**Computed mean nearest-neighbour distance, density and density of states near the Fermi level for a set of crystals of space group P-6**

Calculated values (r2SCAN, GPAW) of the mean nearest-neighbour distance, density and density of states near the Fermi level are tabulated for 9 crystals of space group P-6. The mean atomic mass requires no calculation beyond the formula.

\begin{tabular}{lrrrr}
\hline
crystal & mean nearest-neighbour distance (Å) & mean atomic mass (u) & density (g/cm³) & DOS within 0.2 eV of the Fermi level (states/eV per atom) \\
\hline
Pt6Si2Ge & 2.4619 & 144 & 16.09 & 0.19 \\
TiPt6Si2 & 2.4953 & 142 & 15.63 & 0.21 \\
AlPd6BBi & 2.4197 & 98 & 10.82 & 0.29 \\
Pd6SiGe2 & 2.4826 & 90 & 10.07 & 0.20 \\
Zr6FeTeS & 2.6989 & 85 & 7.15 & 0.76 \\
Ni3Pd3Si2Ge & 2.3780 & 69 & 8.98 & 0.24 \\
Zr2NbN3 & 2.1843 & 53 & 7.06 & 0.60 \\
Ti3Co3Si2Ge & 2.4059 & 50 & 6.38 & 0.67 \\
NbV2N3 & 1.9587 & 39 & 6.50 & 0.26 \\
\hline
\end{tabular}

- Where the mean atomic mass is higher, the mean nearest-neighbour distance is mostly larger too.
- An exception is Pt6Si2Ge: its mean atomic mass is higher than that of Zr6FeTeS (144 u against 85 u), yet its mean nearest-neighbour distance is smaller (2.4619 Å against 2.6989 Å).
- The mean nearest-neighbour distance of Zr6FeTeS, 2.6989 Å, is the largest mean nearest-neighbour distance in the table. At the other end stands NbV2N3 with 1.9587 Å.